Values of maximum zone-centre phonon frequency without LO shift, effective hole mass and Poisson's ratio were computed with PBE in VASP 6.6.1 for 7 crystals of space group Pmmm. They are listed below.

```
crystal     max. phonon at Γ, no LO shift (cm⁻¹)  hole mass (mₑ)  Poisson's ratio
Zr3GeO8                                      800           2.163           0.2951
NaLi3H4                                     1129           0.673           0.1268
Y2ScInN4                                     573           0.337           0.2221
BaSrTiSnO6                                   728           1.123           0.2466
HfGeO4                                       856           2.028           0.2812
ZrGeO4                                       833           2.131           0.2873
K3NaH4                                       801           1.302           0.2081
```

Of all crystals in the table, Zr3GeO8 has the highest Poisson's ratio, at 0.2951. NaLi3H4 has the lowest, at 0.1268. The Poisson's ratio and the effective hole mass tend to increase together: crystals with a higher Poisson's ratio mostly have a larger effective hole mass. One exception is Y2ScInN4. Its Poisson's ratio is higher than that of NaLi3H4 (0.2221 against 0.1268), but its effective hole mass, 0.337 mₑ, is smaller than that of NaLi3H4, 0.673 mₑ. The 4 crystals that contain oxygen have a mean Poisson's ratio of 0.2776. For the others, the mean is 0.1857.